**Calculated density and Debye temperature, crystals that contain manganese**

Below are density and Debye temperature for 13 crystals that contain manganese. All numbers come from our own PET-OMat-S calculations in UPET 0.3.1.

```
crystal	structure	density (g/cm³)	elastic Debye temperature (K)
MnFe3	Pmm2	9.05	593.62
MnGa4Ir3	Im-3m	13.61	294.34
Hf2MnZnO6	R3	7.81	346.42
Nb3Mn3Al2	R3m	6.97	388.01
MnAlMo	I4mm	7.26	523.24
MnCo2	Fmmm	8.49	371.23
ScTaMnCo	P4mm	9.50	368.18
MnNi2O4	spinel	5.31	259.49
Mn2In8CuAu	P422	8.59	178.63
MnPt4	I4/mmm	18.25	252.36
Mn5Ga3	P6_3/mcm	7.17	327.96
MnFeNi4Pt2	I4/mmm	12.20	397.58
MnFe2NiB2	Fmm2	7.47	637.82
```

For this set, knowing the Debye temperature tells us little about the density. The Debye temperature spans from 178.63 K for Mn2In8CuAu to 637.82 K for MnFe2NiB2.